Below you will find density of states near the Fermi level and mean nearest-neighbour distance of 7 films that contain aluminium. The numbers come from r2SCAN+D3(BJ)-ATM calculations run in the unnamed plane-wave code.

\begin{tabular}{lrrrr}
\hline
crystal & crystal structure & film & DOS within 0.2 eV of the Fermi level (states/eV per atom) & mean nearest-neighbour distance (Å) \\
\hline
Al3Pt2(10-10) & P-3m1 & 10.9 Å & 0.256 & 2.47 \\
AlB2(10-11) & P6/mmm & 6.1 Å & 0.271 & 1.88 \\
Al2Cu(010) & Cmcm & 17.5 Å & 0.333 & 2.63 \\
HfAl(11-20) & WC type & 10.7 Å & 0.543 & 2.85 \\
TiAl2(100) & Cmmm & 9.8 Å & 0.575 & 2.73 \\
TiAl2Ag(110) & P4/mmm & 8.1 Å & 0.617 & 2.76 \\
ThLuAl6(11-20) & P-6m2 & 6.3 Å & 0.702 & 2.80 \\
\hline
\end{tabular}

The density of states near the Fermi level is highest for ThLuAl6(11-20), at 0.702 states/eV per atom, and lowest for Al3Pt2(10-10), at 0.256 states/eV per atom. Sorting by density of states near the Fermi level mostly sorts by mean nearest-neighbour distance as well: crystals with a higher density of states near the Fermi level generally show a larger mean nearest-neighbour distance. TiAl2Ag(110) and HfAl(11-20) are a case where it does not hold. TiAl2Ag(110) has 0.617 states/eV per atom for density of states near the Fermi level and HfAl(11-20) has 0.543 states/eV per atom, yet the mean nearest-neighbour distance of TiAl2Ag(110) is smaller, at 2.76 Å against 2.85 Å.